For 17 crystals that contain boron we compute the elastic constant C12, elastic constant C33 and density with PET-MAD-S 1.6, using UPET 0.3.1, and collect the results in the table below.

```
crystal           C12 (GPa)  C33 (GPa)  density (g/cm³)
Zr3NbB8 (P6/mmm)         15      349.0             6.26
AlBP2 (P-4m2)            22      233.8             2.62
AlB2AsP2 (P3m1)          39      300.8             3.40
SiPbB12 (P4/mmm)         46      366.0             4.26
InBP2 (P3m1)             48      254.1             4.29
AlB4P5 (R3m)             51      352.2             2.85
GaBAsN (R3m)             64      340.9             5.54
VGe2B (P3m1)             71      160.4             5.67
NaBO2 (I-42d)            75      192.2             3.24
MoB2 (P6/mmm)            89      279.9             7.43
TaB2 (P6/mmm)           106      405.2            12.29
AlBSbN (R3m)            109       84.6             4.78
B4P3N (R3m)             143      514.0             3.03
AlGaBN3 (P3m1)          194      587.5             4.48
Na2AlBC2 (P-6m2)        196      142.5             2.42
Nb5MoB3C3 (P3m1)        206      338.6             7.47
Al2In2BN5 (R3m)        1859      447.6             5.25
```

For the density, TaB2 marks the upper end of the table at 12.29 g/cm³, and Na2AlBC2 marks the lower end at 2.42 g/cm³. Knowing the elastic constant C12 of a crystal in this table tells little about its density. The 5 crystals that contain phosphorus have a mean density of 3.24 g/cm³, the others one of 5.76 g/cm³.